Here we compare 11 crystals that contain titanium by their minimum direct gaps. The values are not measured but calculated, with LDA in SIESTA 5.4.2. The calculations use structures that had previously been relaxed with PBE. Note the difference in kind: the mean atomic mass comes from the formula, not from the calculations.

| crystal | minimum direct gap (eV) | mean atomic mass (u) |
|---|---|---|
| HfTiPb2S6 (Pmm2) | 0.930 | 83.31 |
| TiSiO4 (I4_1md) | 1.398 | 23.32 |
| ZrTiPb2O6 (P4/mmm) | 1.641 | 64.95 |
| BaSrTi2O6 (Fm-3m) | 1.669 | 41.67 |
| Ba4TiSn3O12 (Im-3m) | 1.679 | 57.27 |
| SrCaTi2O6 (P4/mmm) | 1.824 | 31.94 |
| Ba2SrTi3O9 (Cmmm) | 1.854 | 43.32 |
| TiSO5 (Pnma) | 2.067 | 22.85 |
| BaSrTi2O6 (Amm2) | 2.131 | 41.67 |
| ZrTiPb2O6 (Amm2) | 2.183 | 64.95 |
| HfTiO4 (P-4m2) | 2.330 | 48.39 |

The minimum direct gap and the mean atomic mass of these crystals do not appear to be related in any clear way. No crystal in the table exceeds HfTiO4 in minimum direct gap, which reaches 2.330 eV there, and none falls below HfTiPb2S6, at 0.930 eV.

The calculations leave open whether each of these crystals can be made, and some of them have so far existed only on paper.